The table below collects the calculated minimum direct gaps of 11 crystals that contain aluminium, obtained with LC-ωPBE in VASP. All structures had first been relaxed with r2SCAN. The mean atomic mass is given by the chemical formula alone and was not calculated.

<table>
<tr><th>crystal</th><th>structure</th><th>mean atomic mass (u)</th><th>minimum direct gap (eV)</th></tr>
<tr><td>Al2SbP</td><td>R3m</td><td>51.67</td><td>5.6</td></tr>
<tr><td>Al3AuAs2Se2</td><td>P-4m2</td><td>73.21</td><td>6.3</td></tr>
<tr><td>Al3CuAs2Se2</td><td>P-4m2</td><td>56.53</td><td>6.7</td></tr>
<tr><td>LiAl3As2Se2</td><td>P-4m2</td><td>49.46</td><td>7.2</td></tr>
<tr><td>MgAl2Se4</td><td>I-42m</td><td>56.31</td><td>7.9</td></tr>
<tr><td>LiAlC</td><td>half-Heusler</td><td>15.31</td><td>9.4</td></tr>
<tr><td>GaAlN2</td><td>Pmc2_1</td><td>31.18</td><td>9.8</td></tr>
<tr><td>GaAlN2</td><td>Pmn2_1</td><td>31.18</td><td>9.8</td></tr>
<tr><td>AlBN2</td><td>Pmn2_1</td><td>16.45</td><td>11.6</td></tr>
<tr><td>AlBN2</td><td>Pmc2_1</td><td>16.45</td><td>11.7</td></tr>
<tr><td>AlN</td><td>rock salt</td><td>20.49</td><td>13.1</td></tr>
</table>

At the top of the range in minimum direct gap stands AlN with 13.1 eV, while Al2SbP, with 5.6 eV, sits at the bottom. Broadly, the mean atomic mass and the minimum direct gap move in opposite directions, with some exceptions. An exception appears with AlN and LiAlC. Although AlN has the higher mean atomic mass (20.49 u against 15.31 u), its minimum direct gap of 13.1 eV is larger than the 9.4 eV of LiAlC. For the 5 crystals that contain nitrogen, the minimum direct gap averages 11.2 eV, whereas the other crystals average 7.2 eV.